## Results for crystals of space group I4/mmm: formation energy and volume per atom

For 11 crystals of space group I4/mmm, I calculated the formation energy and volume per atom with PBE+D3(BJ) as implemented in the unnamed plane-wave code. The results are collected in the following table.

\begin{tabular}{lrr}
\hline
crystal & formation energy (eV/atom) & volume per atom (Å³) \\
\hline
ZnBi2 & 0.14 & 25.6 \\
CdBi2 & 0.10 & 27.9 \\
HfTiV2Zn12 & -0.13 & 14.2 \\
PdBi2 & -0.24 & 24.1 \\
Hf2CS2 & -0.90 & 19.8 \\
Sr2CdFe2Sb2O8 & -1.54 & 13.9 \\
Sr2CaCu2As2O8 & -1.57 & 13.4 \\
Sr2CaCu2Sb2O8 & -1.69 & 14.1 \\
Sr2CaCu2Bi2O8 & -1.71 & 14.3 \\
Sr2MgFe2Sb2O8 & -1.76 & 13.4 \\
Sr2CaFe2Sb2O8 & -1.85 & 13.8 \\
\hline
\end{tabular}

In this set, the formation energy is highest for ZnBi2 and lowest for Sr2CaFe2Sb2O8. Crystals with a larger volume per atom tend to have a higher formation energy as well, although the trend is not without exceptions. For Sr2CaCu2Bi2O8 and Sr2CdFe2Sb2O8, the trend is reversed: Sr2CaCu2Bi2O8 has the larger volume per atom of the two (14.3 Å³ and 13.9 Å³), but the formation energy of Sr2CaCu2Bi2O8 (-1.71 eV/atom) is lower than that of Sr2CdFe2Sb2O8 (-1.54 eV/atom). Likewise, Hf2CS2 does not follow the trend when compared with HfTiV2Zn12. With a volume per atom of 19.8 Å³, Hf2CS2 exceeds the 14.2 Å³ of HfTiV2Zn12, while its formation energy (-0.90 eV/atom) is lower than the -0.13 eV/atom found for HfTiV2Zn12. The formation energy falls steadily as one element is replaced by the next heavier member of its group (Sr2CaCu2As2O8 -1.57 eV/atom, Sr2CaCu2Sb2O8 -1.69 eV/atom, Sr2CaCu2Bi2O8 -1.71 eV/atom). The 6 crystals that contain oxygen have a mean formation energy of -1.69 eV/atom, compared with -0.21 eV/atom for the others. For HfTiV2Zn12 and Sr2CaCu2Bi2O8 I obtain nearly equal volumes per atom (14.2 Å³ and 14.3 Å³) but distinctly different formation energies, namely -0.13 eV/atom and -1.71 eV/atom. I should add that these results say nothing about whether each crystal can actually be made. Some have not been made and exist only on paper.